I calculated the ionisation energy, minimum direct gap and electron affinity of 9 films that contain calcium with HSE06@PBE in GPAW 26.7.0 and list the results in the table below. The structures used here had been relaxed beforehand with r2SCAN, a different method.

| crystal | crystal structure | film | ionisation energy (eV) | minimum direct gap (eV) | electron affinity (eV) |
|---|---|---|---|---|---|
| CaLaAlO4(100) | I4mm | 9.3 Å | 5.565 | 4.2 | 1.40 |
| CaSO4(100) | Cmcm | 3.5 Å | 8.434 | 6.8 | 1.61 |
| CaCl2(111) | fluorite | 15.3 Å | 8.290 | 6.7 | 1.82 |
| CaSe(001) | rock salt | 8.8 Å | 5.344 | 3.4 | 1.90 |
| CaI2(001) | Pnnm | 11.4 Å | 6.632 | 4.7 | 1.96 |
| Ca2BrN(11-20) | R-3m | 5.5 Å | 3.531 | 1.5 | 2.11 |
| Ca2TeSe(11-20) | R3m | 7.1 Å | 5.382 | 3.1 | 2.36 |
| CaZnF4(001) | I4_1/a | 8.2 Å | 10.269 | 7.5 | 2.75 |
| CaC2(110) | I4/mmm | 13.5 Å | 5.814 | 3.0 | 3.06 |

Of all entries, CaZnF4(001) has the largest minimum direct gap (7.5 eV) and Ca2BrN(11-20) the smallest (1.5 eV). A larger minimum direct gap mostly goes along with a higher ionisation energy in this set. Compare CaSe(001) and CaC2(110). The minimum direct gap of CaSe(001) is larger (3.4 eV against 3.0 eV), but its ionisation energy is lower (5.344 eV against 5.814 eV), contrary to the tendency.